# Results for point defects in crystals that contain barium: change in volume per atom, distance to the site's neighbours and maximum gap near the Fermi level

We calculate the change in volume per atom, distance to the site's neighbours and maximum gap near the Fermi level of 7 point defects in crystals that contain barium with r2SCAN, using the unnamed code, and collect the results in the table below.

```
crystal     crystal structure                                         defect  change in volume (%)  mean distance to neighbours (Å)  max. gap near the Fermi level (eV)
BaO                 NiAs type                                       4.17% Br                   3.2                           3.0865                                2.91
Ba2I2O                   Ibam                      P-doped, cell of 50 atoms                   2.6                           2.9926                                1.02
Ba3SrTa2O9             P6_3/m                      S-doped, cell of 30 atoms                   1.8                           2.6678                                3.39
BaScCuSe3                Cmcm                     Bi-doped, cell of 36 atoms                   1.4                           2.6018                                0.57
Ba2In2O5                 Ima2                      S-doped, cell of 36 atoms                   3.5                           2.4270                                1.32
BaMgF4                 Cmc2_1                                       6.25% Cl                   6.6                           2.3424                                6.93
BaTiO3                   Pmm2  25% Nb, −1% biaxial strain in the (100) plane                   1.1                           1.9977                                2.34
```

The distance to the site's neighbours does not follow the maximum gap near the Fermi level in any clear way across these crystals.